For 6 carbon-doped crystals that contain germanium, the substitution energy, gap between filled and empty levels, distance to the site's neighbours and change in volume per atom were calculated with r2SCAN, using VASP 6.6.1. The results are gathered in the table below.

```
crystal   crystal structure                     defect  substitution energy (eV)  gap between filled and empty levels (eV)  mean distance to neighbours (Å)  change in volume (%)
Si2GeN4                Imma  C-doped, cell of 28 atoms                       3.9                                      0.13                           1.9442                 1.180
SiGe7                  Amm2  C-doped, cell of 32 atoms                       2.2                                      0.00                           2.0891                -3.764
Si3Ge4Sn                 Cm  C-doped, cell of 32 atoms                       2.0                                      0.15                           2.0324                -4.190
Si3Ge                  Imm2  C-doped, cell of 32 atoms                       1.8                                      0.00                           2.0472                -4.039
GeN2                   Pa-3  C-doped, cell of 24 atoms                       1.6                                      0.00                           1.4226                 1.286
Si5Ge2                 Imm2  C-doped, cell of 28 atoms                       1.3                                      0.21                           2.0072                -4.760
```

Crystals with a larger change in volume per atom tend to have a smaller gap between filled and empty levels. The tendency is not without exceptions. Compare C-doped Si2GeN4 with C-doped Si3Ge: the change in volume per atom of C-doped Si2GeN4, 1.180 %, is larger than the -4.039 % of C-doped Si3Ge, and yet the gap between filled and empty levels of C-doped Si2GeN4, 0.13 eV, is larger than that of C-doped Si3Ge, 0.00 eV.